Using PBE0 in the unnamed plane-wave code, we obtained the band gaps of 13 crystals with the zinc-blende structure. The table shows them. The mean atomic mass is not a calculated result. It follows from the formula.

| crystal | mean atomic mass (u) | band gap (eV) |
|---|---|---|
| PbSe | 143 | 1.68 |
| CdTe | 120 | 2.16 |
| InSb | 118 | 0.91 |
| PbO | 112 | 1.74 |
| ZnTe | 96 | 2.76 |
| CdSe | 96 | 2.08 |
| InAs | 95 | 0.90 |
| KI | 83 | 5.60 |
| NaI | 75 | 5.51 |
| CdS | 72 | 2.75 |
| InN | 64 | 1.06 |
| CaSe | 60 | 4.76 |
| TiSi | 38 | 1.23 |

The band gap ranges from 0.90 eV for InAs to 5.60 eV for KI. In this table, band gap and mean atomic mass show no clear relation. The 3 crystals that contain indium have a mean band gap of 0.96 eV. The others have a mean of 3.03 eV.